## Maximum atomic spin moment and volume per atom of crystals that contain vanadium

For 8 crystals that contain vanadium, the maximum atomic spin moment and volume per atom were calculated with PBE, using VASP. The results are given in the following table. Mean atomic masses follow from the formulas alone and are not part of the computed results.

| crystal | structure | mean atomic mass (u) | max. spin moment of an atom (μB) | volume per atom (Å³) |
|---|---|---|---|---|
| V3Cr3B | Fd-3m | 45.66 | 0.0 | 12.0 |
| Zr3VCN3 | Amm2 | 47.33 | 0.8 | 11.6 |
| V9GaSiGe | Pmm2 | 52.41 | 0.1 | 13.4 |
| VMnGaCo | P-43m | 58.63 | 0.7 | 11.9 |
| V2Mn2Co11Ge5 | R-3m | 61.16 | 3.2 | 11.8 |
| V6Mn16Rh7 | Fm-3m | 65.69 | 3.1 | 14.8 |
| V5Sb3P | P6_3/mcm | 72.33 | 0.6 | 16.3 |
| Ta6V4Au5 | P4_2/mnm | 151.62 | 0.7 | 16.8 |

As a tendency, the crystals whose mean atomic mass is higher also show a larger volume per atom. Against the tendency, V2Mn2Co11Ge5 shows a higher mean atomic mass than V3Cr3B (61.16 u against 45.66 u) together with a smaller volume per atom (11.8 Å³ against 12.0 Å³).